## Computed values for crystals of space group Cmmm that contain molybdenum: density and Fermi velocity

Here is what I got for 6 crystals of space group Cmmm that contain molybdenum. The table lists their density and Fermi velocity, all calculated with AM05 in SIESTA 5.4.2.

```
crystal  density (g/cm³)  mean Fermi velocity (×10⁵ m/s)
WMo               14.944                            7.87
NbWMo2            12.218                            7.50
TiMo               7.711                            4.57
TaNbMo2           11.839                            6.33
TiNbMo2            8.681                            4.08
AgMo              10.679                            5.64
```

The density ranges from 7.711 g/cm³ for TiMo up to 14.944 g/cm³ for WMo. I see a tendency for a higher density to come with a higher Fermi velocity, with a few entries that don't follow it. I'd point to TiNbMo2 and TiMo as one exception. The density is 8.681 g/cm³ for TiNbMo2 and 7.711 g/cm³ for TiMo, while the Fermi velocity is 4.08 ×10⁵ m/s for TiNbMo2 and 4.57 ×10⁵ m/s for TiMo, so the Fermi velocity of TiNbMo2 is lower despite its higher density.